# Work function and surface energy in films with (001) faces, calculated values

The work function and surface energy shown for these 11 films with (001) faces come from PBEsol calculations run in VASP.

| crystal | crystal structure | film | work function (eV) | surface energy (J/m²) |
|---|---|---|---|---|
| W(001) | bcc | 4.7 Å | 4.35 | 4.53 |
| IrO2(001) | rutile | 4.7 Å | 4.85 | 2.92 |
| TiPtSi(001) | Pnma | 11.0 Å | 4.32 | 2.55 |
| CoP(001) | Pnma | 13.7 Å | 5.08 | 1.78 |
| Zr4HfN5(001) | I4/m | 6.8 Å | 2.27 | 1.62 |
| NiH(001) | rock salt | 5.6 Å | 4.95 | 1.57 |
| LaNiSi2(001) | Cmcm | 4.1 Å | 3.71 | 1.55 |
| AuPd(001) | P2/m | 11.5 Å | 5.42 | 1.35 |
| Si(001) | I4_1/amd | 6.6 Å | 4.33 | 1.13 |
| ReTeS(001) | F-43m | 15.0 Å | 4.76 | 0.64 |
| ScBi(001) | rock salt | 14.9 Å | 4.20 | 0.58 |

The largest work function is found for AuPd(001) and the smallest for Zr4HfN5(001), with 5.42 eV and 2.27 eV. The surface energy and the work function vary here without a clear connection.